### Densities of states near the Fermi level in crystals that contain indium

For 19 crystals that contain indium, the densities of states near the Fermi level given below were obtained from PBEsol calculations performed in FLEUR. Before these calculations, all structures were relaxed with r2SCAN. Unlike the other quantities, the mean atomic mass is obtained from the formula rather than from the calculations.

```
crystal     structure  mean atomic mass (u)  DOS within 0.2 eV of the Fermi level (states/eV per atom)
InAgS2           R-3m                 71.70                                                       0.10
InBAs2            R3m                 68.87                                                       0.10
GaInSbP          P3m1                 84.32                                                       0.15
InCuAg2          Pmm2                 98.53                                                       0.30
In4AuPd        P4/mmm                127.11                                                       0.34
GaIn2Te2Se       Immm                105.59                                                       0.37
InCdCuO3         P3m1                 56.46                                                       0.37
In4Au            Ccce                131.25                                                       0.39
In2Ni3Sb2        C2/m                 92.75                                                       0.41
InAu2SnSb        P3m1                149.85                                                       0.45
In5Hg           P-6m2                129.11                                                       0.45
InSb           P4/mmm                118.29                                                       0.57
GaIn4Sb4As       R-3m                109.10                                                       0.60
In3Ir2          P-3m1                145.78                                                       0.60
In4CoPd        P4/mmm                104.11                                                       0.63
InMo3          P4/mmm                100.67                                                       0.66
InNi2        P6_3/mmc                 77.40                                                       0.70
ZrInNi4         F-43m                 73.47                                                       0.87
Nb8In          I4/mmm                 95.34                                                       1.06
```

The mean atomic mass shows no systematic dependence on the density of states near the Fermi level among these crystals.